Table of Fermi velocity and minimum optical phonon frequency for crystals of space group Pmmm

The following table reports calculated Fermi velocity and minimum optical phonon frequency for 7 crystals of space group Pmmm. The calculations were made with PBEsol, and GPAW was used throughout.

| crystal | mean Fermi velocity (×10⁵ m/s) | min. optical phonon at Γ (cm⁻¹) |
|---|---|---|
| ZnCu2Hg | 11.880 | 83 |
| Ti2ZnSn | 3.228 | 116 |
| CoIrRuW | 4.662 | 99 |
| AlCuAg | 9.143 | -70 |
| Ru3W | 4.170 | 87 |
| ZrTiH2 | 2.908 | 165 |
| Hg3Sb | 10.716 | 20 |

In general, a higher minimum optical phonon frequency is accompanied by a lower Fermi velocity, though the relation is not strict. The tendency does not hold for ZnCu2Hg and AlCuAg. With a minimum optical phonon frequency of 83 cm⁻¹, ZnCu2Hg lies above AlCuAg at -70 cm⁻¹, yet the Fermi velocity of ZnCu2Hg is higher, with 11.880 ×10⁵ m/s against 9.143 ×10⁵ m/s. The minimum optical phonon frequency ranges from -70 cm⁻¹ for AlCuAg to 165 cm⁻¹ for ZrTiH2.

The table lists phonon frequencies, with imaginary frequencies entered as negative numbers. Any such entry signifies that the structure is not stable as it stands.